**The band gap, formation energy and volume per atom of crystals of space group P321**

In this section we turn to 14 crystals of space group P321, whose band gap, formation energy and volume per atom were calculated with r2SCAN using VASP and are set out in the table below.

| crystal | band gap (eV) | formation energy (eV/atom) | volume per atom (Å³) |
|---|---|---|---|
| Al10WMo | 0.0 | -0.23 | 15.09 |
| SnCO4 | 1.5 | -0.80 | 14.52 |
| LiAu2F6 | 0.0 | -1.43 | 14.26 |
| AlCl3 | 3.4 | -1.53 | 21.08 |
| GeSnO4 | 2.9 | -1.55 | 20.49 |
| Na2LiF6 | 0.0 | -1.72 | 11.05 |
| SiGeO4 | 4.6 | -2.39 | 16.71 |
| TiGeO4 | 4.3 | -2.47 | 19.40 |
| HfGeO4 | 4.5 | -2.61 | 21.34 |
| LiIn2F6 | 0.0 | -2.67 | 13.87 |
| ZrTiO2 | 0.0 | -2.86 | 11.69 |
| TiSiO4 | 4.2 | -3.12 | 18.45 |
| ZrSiO4 | 5.2 | -3.18 | 20.26 |
| HfSiO4 | 5.1 | -3.24 | 20.00 |

Among these crystals the volume per atom is largest for HfGeO4, at 21.34 Å³, and smallest for Na2LiF6, at 11.05 Å³. A tendency can be seen between the two properties, in that a larger volume per atom usually comes with a larger band gap. A departure from this tendency is seen for GeSnO4 and SiGeO4. Of the two, GeSnO4 has the larger volume per atom, 20.49 Å³ compared with 16.71 Å³, whereas its band gap, 2.9 eV, is smaller than the 4.6 eV of SiGeO4. Although the volume per atom of GeSnO4 (20.49 Å³) is close to that of ZrSiO4 (20.26 Å³), the two are clearly apart in band gap, with 2.9 eV against 5.2 eV.